Calculated maximum shift of a host atom, outward shift of the neighbours and defect formation energy of zirconium vacancies in crystals that contain oxygen

The table below lists the maximum shift of a host atom, outward shift of the neighbours and defect formation energy of 11 zirconium vacancies in crystals that contain oxygen, which I calculated with SevenNet-l3i5 in SevenNet 0.13.0.

| crystal | crystal structure | defect | max. shift of a host atom (Å) | mean outward shift of neighbours (Å) | defect formation energy (eV) |
|---|---|---|---|---|---|
| Zr2HfTiO8 | P-42m | Zr vacancy, cell of 23 atoms | 0.387 | 0.293 | 15.7 |
| ZrO2 | Pca2_1 | Zr vacancy, cell of 23 atoms | 0.803 | 0.263 | 5.3 |
| Zr3TiO8 | I-42m | Zr vacancy (8-fold site), cell of 23 atoms | 0.445 | 0.242 | 15.5 |
| Zr2SiGeO8 | I-4 | Zr vacancy (site 2 of 2), cell of 23 atoms | 0.465 | 0.217 | 16.0 |
| ZrSO | P4/nmm | Zr vacancy, cell of 23 atoms | 0.220 | 0.217 | 8.7 |
| Zr3HfO8 | I-42m | Zr vacancy (8-fold site), cell of 23 atoms | 0.324 | 0.199 | 15.6 |
| ZrHfO4 | Cmmm | Zr vacancy, cell of 23 atoms | 0.200 | 0.192 | 16.0 |
| Zr3PbO4F6 | Fm-3m | Zr vacancy, cell of 27 atoms | 0.725 | 0.153 | 15.5 |
| Ba2ZrTiO6 | Fm-3m | Zr vacancy, cell of 39 atoms | 0.153 | 0.121 | 14.4 |
| BaZrO3 | cubic perovskite | Zr vacancy, cell of 39 atoms | 0.193 | 0.081 | 15.6 |
| ZrTi2O | Cmmm | Zr vacancy (4-fold site), cell of 31 atoms | 0.078 | 0.059 | 1.4 |

If we sort the table by maximum shift of a host atom, the Zr vacancy in ZrTi2O comes at one end with 0.078 Å and the Zr vacancy in ZrO2 at the other with 0.803 Å. On the whole, crystals with a larger outward shift of the neighbours also have a larger maximum shift of a host atom, though the rule is not strict. Not every pair fits. For the Zr vacancy in ZrSO and the Zr vacancy in Zr3PbO4F6 the outward shift of the neighbours is 0.217 Å and 0.153 Å, the maximum shift of a host atom 0.220 Å and 0.725 Å, so the Zr vacancy in ZrSO has the smaller maximum shift of a host atom in spite of its larger outward shift of the neighbours. The Zr vacancy in Zr2HfTiO8 and the Zr vacancy in Zr2SiGeO8 break the tendency too. I get a larger outward shift of the neighbours for the Zr vacancy in Zr2HfTiO8 (0.293 Å, compared with 0.217 Å for the Zr vacancy in Zr2SiGeO8), but the maximum shift of a host atom of the Zr vacancy in Zr2HfTiO8 is smaller, at 0.387 Å compared with 0.465 Å. For the defect energies, atoms are exchanged with the pure elements, and the defects are neutral.